Calculated values of substitution energy, maximum gap near the Fermi level and maximum atomic spin moment are given below for 8 point defects in crystals that contain selenium. All calculations used r2SCAN and were run in VASP.

| crystal | crystal structure | defect | substitution energy (eV) | max. gap near the Fermi level (eV) | max. spin moment of an atom (μB) |
|---|---|---|---|---|---|
| Cu2ZnSnSe4 | I-4 | Mo-doped, cell of 32 atoms | 2.449 | 0.30 | 1.662 |
| VCu3Se4 | P-43m | Zn-doped, cell of 32 atoms | 0.019 | 0.32 | 0.717 |
| Al2CdSe4 | I-4 | Bi-doped, cell of 35 atoms | 2.467 | 1.58 | 0.321 |
| Mg2SeS | R3m | Sb-doped, cell of 28 atoms | 4.301 | 1.04 | 0.296 |
| MgSe | wurtzite | Sb-doped, cell of 48 atoms | 3.676 | 1.73 | 0.282 |
| CaSe | rock salt | As-doped, cell of 32 atoms | 3.274 | 2.09 | 0.281 |
| Cd3Se2S | Cm | As-doped, cell of 36 atoms | 2.311 | 0.58 | 0.276 |
| GaInSe2 | – | Pb-doped, sheet, cell of 32 atoms | 1.362 | 0.71 | 0.195 |

There is a general tendency for the substitution energy to be higher where the maximum gap near the Fermi level is larger. Compare As-doped CaSe with Sb-doped Mg2SeS: maximum gap near the Fermi level 2.09 eV against 1.04 eV, substitution energy 3.274 eV against 4.301 eV. Here the larger maximum gap near the Fermi level comes with a lower substitution energy, contrary to the tendency. Sb-doped Mg2SeS shows the highest substitution energy in the table, at 4.301 eV, whilst Zn-doped VCu3Se4 shows the lowest, at 0.019 eV.

Defect energies are given for neutral defects, with atoms exchanged with the pure elements.